**The degree of spin polarisation near the Fermi level, net spin moment per atom and density of states near the Fermi level of crystals of space group I-4m2**

We calculated the degree of spin polarisation near the Fermi level, net spin moment per atom and density of states near the Fermi level of 14 crystals of space group I-4m2 with PBEsol in Quantum ESPRESSO 7.5. The table reports the results.

```
crystal    degree of spin polarisation (%)  net moment per atom (μB)  DOS within 0.2 eV of the Fermi level (states/eV per atom)
TlFeNiS2                                46                      0.42                                                        0.6
CrWCN                                   21                      0.47                                                        0.6
Li2CoCuO4                               44                      0.15                                                        0.6
LaCoAuGe2                               43                      0.28                                                        0.6
MnCoAg2O4                               42                      0.74                                                        0.8
LaCoAgGe2                               48                      0.26                                                        0.7
Zn4CuO5                                 69                      0.10                                                        0.3
RbMnTe2                                100                      1.00                                                        0.4
ZrVIrSi2                                41                      0.43                                                        0.7
NbVO4                                   90                      0.30                                                        0.6
FeCoB2                                  46                      0.39                                                        0.5
ZrVCoSi2                                 6                      0.37                                                        0.7
LaCoCuGe2                               39                      0.21                                                        0.7
SrFePdGe2                               26                      0.40                                                        0.8
```

The net spin moment per atom is largest for RbMnTe2 (1.00 μB). It is smallest for Zn4CuO5 (0.10 μB). Within this set, knowing the net spin moment per atom of a crystal says little about its density of states near the Fermi level. The 3 crystals that contain copper have a mean net spin moment per atom of 0.15 μB. The others average 0.46 μB. The series LaCoCuGe2 0.21 μB, LaCoAgGe2 0.26 μB, LaCoAuGe2 0.28 μB replaces one element by its heavier homologues. Each replacement raises the net spin moment per atom.